Using CP2K 2026.2 and PBE, I worked out the densities of states near the Fermi level of 10 crystals that contain indium. The results are gathered in the table. All structures were first relaxed with PBEsol, and the calculations start from those. Unlike the other values, the mean atomic mass comes straight from the chemical formula.

| crystal | mean atomic mass (u) | DOS within 0.2 eV of the Fermi level (states/eV per atom) |
|---|---|---|
| In2SbP (P3m1) | 95.59 | 0.05 |
| Cs2InAuBr6 (P4/mmm) | 105.70 | 0.09 |
| NaInB2C2 (P-3m1) | 30.58 | 0.22 |
| In6Ni3Ag (P3m1) | 97.29 | 0.25 |
| Ga4In2Au3 (P-3m1) | 122.16 | 0.33 |
| InNi2Sb (Pmn2_1) | 88.49 | 0.38 |
| Ga4In (P4/nbm) | 78.74 | 0.39 |
| In2Au3Pd2Ge3 (P2/m) | 125.13 | 0.39 |
| Al3InPd2 (Fmm2) | 68.10 | 0.40 |
| In2CuTe4 (I-4) | 114.80 | 0.52 |

Knowing the mean atomic mass of a crystal in this table does not help much in guessing its density of states near the Fermi level. The densities of states near the Fermi level range from 0.05 states/eV per atom for In2SbP up to 0.52 states/eV per atom for In2CuTe4.

Whether each of these crystals can be made is not something these calculations reveal, and some of them are known only on paper.